Formation energy, density and volume per atom across crystals that contain hafnium

The formation energy, density and volume per atom below were calculated for 11 crystals that contain hafnium with PBEsol, using the unnamed code.

| crystal | structure | formation energy (eV/atom) | density (g/cm³) | volume per atom (Å³) |
|---|---|---|---|---|
| MgHfTa2O8 | P2 | -3.0809 | 8.3 | 11.51 |
| HfCdO3 | R-3 | -2.5299 | 8.7 | 13.00 |
| ZrHf3N4 | Pm-3m | -1.8870 | 12.3 | 11.50 |
| ZrHfTiN3 | C2/m | -1.8748 | 9.1 | 10.89 |
| Hf3TaN4 | P4/mmm | -1.6652 | 14.4 | 11.16 |
| Cs4ZrHfI7Br5 | P1 | -1.6183 | 4.8 | 39.81 |
| HfSe2 | Pca2_1 | -1.1710 | 8.4 | 22.16 |
| ZrHfTiAlN | Pmma | -1.0418 | 7.6 | 15.71 |
| ZrHfGa2P4F2 | Imm2 | -0.9853 | 5.0 | 18.79 |
| ZrHf3Al2C2 | P3m1 | -0.7281 | 8.9 | 16.46 |
| HfMoSiC | R3m | -0.4434 | 9.4 | 13.96 |

- On the whole, the density is lower where the volume per atom is larger.
- ZrHf3Al2C2 and MgHfTa2O8 are an exception. With 16.46 Å³ against 11.51 Å³, ZrHf3Al2C2 has the larger volume per atom, yet its density of 8.9 g/cm³ is higher than the 8.3 g/cm³ of MgHfTa2O8.
- ZrHf3Al2C2 is denser than MgHfTa2O8 despite its larger volume per atom, because its atoms are heavier on average (88.09 u against 57.72 u).
- ZrHf3N4 also deviates. Its volume per atom of 11.50 Å³ is larger than the 10.89 Å³ of ZrHfTiN3, but its density of 12.3 g/cm³ is higher than the 9.1 g/cm³ of ZrHfTiN3.
- ZrHf3N4 has the larger volume per atom, yet it is denser than ZrHfTiN3. Its atoms average 85.34 u, against 59.93 u for ZrHfTiN3, and that difference in mass decides the density.
- MgHfTa2O8 and ZrHf3N4 have nearly the same volume per atom (11.51 Å³ and 11.50 Å³) but clearly different density: 8.3 g/cm³ against 12.3 g/cm³.
- Crystals that contain nitrogen (4 in the table) average 10.8 g/cm³ in density, the rest 7.6 g/cm³.